### Table of ionisation energy, band gap, electron affinity and maximum atomic spin moment for films that contain oxygen

This table gives calculated values of the ionisation energy, band gap, electron affinity and maximum atomic spin moment for 7 films that contain oxygen. All values come from HSE06 calculations run in the unnamed code. Before these calculations, the structures had been relaxed with another method, PBEsol.

```
crystal	crystal structure	film	ionisation energy (eV)	band gap (eV)	electron affinity (eV)	max. spin moment of an atom (μB)
Ba2CuP2S2O6(001)	–	13 Å, S at the surface	7.15	1.3	5.8	0.764
HfVO4(001)	P2_1	5.0 Å	4.60	2.1	2.5	0.832
MoO2(111)	–	8 Å, O at the surface	5.99	2.4	3.6	1.438
TaCrO4(100)	Pmn2_1	9.1 Å	6.65	2.8	3.9	2.383
Li2VAlO4(100)	Pmmn	10.1 Å	4.38	3.0	1.4	1.473
Gd2O3(11-20)	P-3m1	3.7 Å	5.15	3.7	1.4	6.881
GdNbO4(001)	I4_1/a	8.3 Å	8.19	5.3	2.9	6.939
```

Crystals with a larger electron affinity tend to have a higher ionisation energy as well. One exception is TaCrO4(100), whose electron affinity of 3.9 eV is larger than the 2.9 eV of GdNbO4(001), whilst its ionisation energy, 6.65 eV, is lower than 8.19 eV.